This table summarises the exciton binding energy, energy of the first bright exciton and refractive index at 589 nm with excitons of 6 crystals of space group P2_1/c that contain carbon. The values are not measured but were calculated with HSE06+BSE in VASP 6.6.1. Prior to these calculations, all structures were relaxed with HSE06+D3. It should be kept in mind that the mean atomic mass is determined by the formula, not by the calculations.

```
crystal  binding energy of the lowest direct exciton (eV)  mean atomic mass (u)  first bright exciton (eV)  refractive index at 589 nm, with excitons
TeH4CN2                                               1.5                 21.46                       3.13                                        2.0
H4C5                                                  1.4                  7.12                       3.15                                        2.0
CdH6C2                                                1.1                 15.83                       4.14                                        2.0
HgH6C2                                                1.4                 25.63                       4.50                                        1.9
H4CSN2                                                2.4                  9.51                       4.66                                        1.8
H4CN2O                                                2.0                  7.51                       4.78                                        1.6
```

Crystals with a higher energy of the first bright exciton tend, on the whole, to have a lower refractive index at 589 nm with excitons. The 3 crystals that contain nitrogen have a mean refractive index at 589 nm with excitons of 1.8, compared with 2.0 for the remainder.